## Computed volume per atom and density in a set of crystals of three elements

This table holds calculated volume per atom and density for 11 crystals of three elements. The method was PBE, and the program VASP. The mean atomic mass in the table is not a result of the calculations. It follows directly from the chemical formula.

| crystal | structure | volume per atom (Å³) | mean atomic mass (u) | density (g/cm³) |
|---|---|---|---|---|
| AlIn2Sb3 | P-6m2 | 26.4 | 103.65 | 6.512 |
| ZnSn2N2 | P6/mmm | 17.3 | 66.16 | 6.351 |
| ZnGa2O4 | spinel | 10.8 | 38.40 | 5.894 |
| Be3Cd2S | R-3m | 14.6 | 47.32 | 5.400 |
| In2Te2S | P4/mmm | 34.6 | 103.38 | 4.968 |
| GaAgI3 | R3m | 38.6 | 111.66 | 4.798 |
| ZnSeS | Pmmm | 22.8 | 58.80 | 4.285 |
| Ge2SnP2 | I4/mmm | 29.9 | 65.18 | 3.625 |
| SiC2F | P6/mmm | 10.3 | 17.78 | 2.855 |
| CaPtCl6 | Fm-3m | 32.8 | 55.98 | 2.838 |
| Mg2ZnS3 | P2_1 | 22.1 | 35.03 | 2.632 |

Of all entries, GaAgI3 has the largest volume per atom (38.6 Å³) and SiC2F the smallest (10.3 Å³). A larger volume per atom mostly goes together with a higher mean atomic mass in this table. Against the tendency, CaPtCl6 shows a larger volume per atom than ZnSn2N2 (32.8 Å³ against 17.3 Å³) together with a lower mean atomic mass (55.98 u against 66.16 u). The 4 crystals that contain zinc have a mean volume per atom of 18.2 Å³. The others have a mean of 26.7 Å³.